**Computed formation energy, lattice parameter c and transverse speed of sound across crystals of space group Pmm2 that contain nitrogen**

All 6 crystals of space group Pmm2 that contain nitrogen in the table were run with PBE in VASP 6.6.1, and the columns give formation energy, lattice parameter c and transverse speed of sound.

```
crystal   formation energy (eV/atom)  c (Å)  transverse speed of sound (km/s)
TaVN2                        -1.1157   4.93                              4.65
TaMoN2                       -0.7451   5.05                              3.90
YScIn2N4                     -0.7272   6.58                              3.68
AlGaPN                       -0.4762   4.95                              4.16
WMoN2                        -0.2231   4.98                              3.29
WMoSiN                       -0.1068   6.17                              3.06
```

Crystals with a higher transverse speed of sound mostly have a lower formation energy, though not in every case. Not every crystal follows the trend. For AlGaPN the transverse speed of sound is 4.16 km/s, higher than the 3.90 km/s of TaMoN2, and still its formation energy (-0.4762 eV/atom) is higher than that of TaMoN2 (-0.7451 eV/atom). The 3 crystals that contain molybdenum have a mean transverse speed of sound of 3.42 km/s, the others one of 4.16 km/s. Of all entries, TaVN2 shows the highest transverse speed of sound, 4.65 km/s, and WMoSiN the lowest, 3.06 km/s.